Listed below are 10 crystals of space group P1 with their effective hole mass and minimum direct gap, as calculated with r2SCAN in the unnamed plane-wave code.

| crystal | hole mass (mₑ) | minimum direct gap (eV) |
|---|---|---|
| Al2GaInSbAs3 | 0.166 | 0.81 |
| ZnAg2GeTe2Se2 | 0.170 | 0.54 |
| Zn2HgSe3 | 0.489 | 0.90 |
| ZnAu2GeTe2Se2 | 0.525 | 1.45 |
| Zn2HgS3 | 0.588 | 1.43 |
| Zn4SiGe3N8 | 1.238 | 2.44 |
| SiGeSn2O8 | 1.483 | 3.26 |
| TaNbO5 | 2.041 | 3.22 |
| Ba3SrMo4O16 | 3.323 | 4.41 |
| YAl6GaO12 | 4.260 | 4.98 |

A larger effective hole mass mostly went together with a larger minimum direct gap. An exception was ZnAg2GeTe2Se2: its effective hole mass of 0.170 mₑ was larger than the 0.166 mₑ of Al2GaInSbAs3, yet its minimum direct gap, 0.54 eV, was smaller than that of Al2GaInSbAs3, 0.81 eV.

No crystal in the table exceeded YAl6GaO12 in minimum direct gap, which came to 4.98 eV, and none fell below ZnAg2GeTe2Se2, at 0.54 eV. The 4 crystals that contain oxygen had a mean minimum direct gap of 3.97 eV, the others a mean of 1.26 eV.

The calculations did not settle whether each of these crystals can be made. Some of them exist only on paper.